Calculated elastic constant C12, elastic constant C44 and Young's modulus of crystals that contain indium

Calculations with MACE at the MACE-MPA-0 level have now been completed for 8 crystals that contain indium, and the table gives their elastic constant C12, elastic constant C44 and Young's modulus.

```
crystal	structure	C12 (GPa)	C44 (GPa)	Young's modulus (GPa)
YAlIn2N4	I4/mmm	110.7	113.66	239.04
ZnInCdNi	P4mm	74.7	35.49	36.07
InCo4Ni2Sb	R-3m	136.6	33.71	91.90
InAuPdSn	P3m1	74.3	31.47	52.34
GaIn2Sb3	I-4m2	18.0	27.94	51.66
GaIn2Bi2P	I-4m2	28.2	21.62	39.81
AlGaIn2SbAs3	R3m	35.5	19.60	58.10
InAsO3	R3m	91.3	15.69	66.00
```

Crystals with a higher Young's modulus mostly have a higher elastic constant C12 as well, though not in every case. For GaIn2Sb3 and ZnInCdNi, things go the other way: GaIn2Sb3 leads in Young's modulus with 51.66 GPa against 36.07 GPa, but its elastic constant C12 is lower, at 18.0 GPa compared with 74.7 GPa.